# Table of formation energy, volume per atom and band gap for crystals of space group Cm

Below are 12 crystals of space group Cm with their formation energy, volume per atom and band gap. The values come from AM05 calculations run in SIESTA. No calculation lies behind the mean atomic mass. It follows directly from the formula.

| crystal | formation energy (eV/atom) | volume per atom (Å³) | mean atomic mass (u) | band gap (eV) |
|---|---|---|---|---|
| HfNb2GeO8 | −2.5584 | 14.0 | 47 | 1.2 |
| Zr2TaNbN4 | −1.7265 | 11.1 | 64 | 0.0 |
| AlGa3In2N6 | −0.5076 | 12.7 | 46 | 0.7 |
| GaIn5Sb5As | −0.1024 | 33.2 | 111 | 0.0 |
| Al5AsP4 | −0.5071 | 21.2 | 33 | 1.4 |
| Si7Pb9 | 0.4331 | 31.5 | 129 | 0.0 |
| Si7Ge9 | 0.0168 | 21.9 | 53 | 0.4 |
| AlB6As3N4 | −0.4379 | 9.4 | 27 | 0.0 |
| Ti3Mo3Si5 | −0.4014 | 14.8 | 52 | 0.0 |
| Ga6In2SbAsP6 | −0.2717 | 23.2 | 64 | 0.2 |
| In5AsP4 | −0.2163 | 26.5 | 77 | 0.4 |
| Si7Sn9 | 0.1380 | 28.2 | 79 | 0.0 |

- The volume per atom ranges from 9.4 Å³ for AlB6As3N4 to 33.2 Å³ for GaIn5Sb5As.
- There is a broad trend in the table. A larger volume per atom tends to go with a higher mean atomic mass, though not in every case.
- Not every crystal fits. Al5AsP4 has the larger volume per atom (21.2 Å³, against 11.1 Å³ for Zr2TaNbN4) but the lower mean atomic mass (33 u, against 64 u).
- In the series Si7Ge9 21.9 Å³, Si7Sn9 28.2 Å³, Si7Pb9 31.5 Å³, only one element changes, moving down its group, and the volume per atom increases every time.